## Overview of the elastic constant C12, elastic constant C33, elastic constant C44 and Young's modulus of crystals of three elements

This table gives the elastic constant C12, elastic constant C33, elastic constant C44 and Young's modulus of 11 crystals of three elements. All values were calculated with MACE-MPA-0+D3(BJ) using MACE.

| crystal | C12 (GPa) | C33 (GPa) | C44 (GPa) | Young's modulus (GPa) |
|---|---|---|---|---|
| Mg2AsCl (P3m1) | 44.7 | 98.90 | 9 | 38.8 |
| GaInTe2 (R3m) | 22.8 | 37.93 | 14 | 40.9 |
| GeBiTe3 (R-3) | 18.2 | 51.37 | 19 | 43.2 |
| MgSn3O4 (P4mm) | 85.1 | 41.10 | 8 | 48.6 |
| SiGeO4 (I-4) | -18.0 | 69.42 | 22 | 53.8 |
| In5As3P2 (R3m) | 47.9 | 110.42 | 20 | 61.9 |
| Ba3SnO5 (I4/mcm) | 36.2 | 118.61 | 38 | 80.7 |
| YAlN2 (P3m1) | 102.6 | 236.79 | 29 | 104.7 |
| MgGeN2 (R3m) | 79.2 | 299.21 | 48 | 167.4 |
| Mg4ZnO5 (I4/mmm) | 69.5 | 282.45 | 123 | 269.0 |
| ZrSiS (P4/nmm) | 124.4 | 274.78 | 110 | 274.3 |

There is a general tendency for the Young's modulus to be higher when the elastic constant C44 is higher. For GaInTe2 and MgSn3O4, the trend is reversed: GaInTe2 has the higher elastic constant C44 of the two (14 GPa and 8 GPa), but the Young's modulus of GaInTe2 (40.9 GPa) is lower than that of MgSn3O4 (48.6 GPa). Of the crystals in the table, ZrSiS has the highest Young's modulus (274.3 GPa) and Mg2AsCl the lowest (38.8 GPa).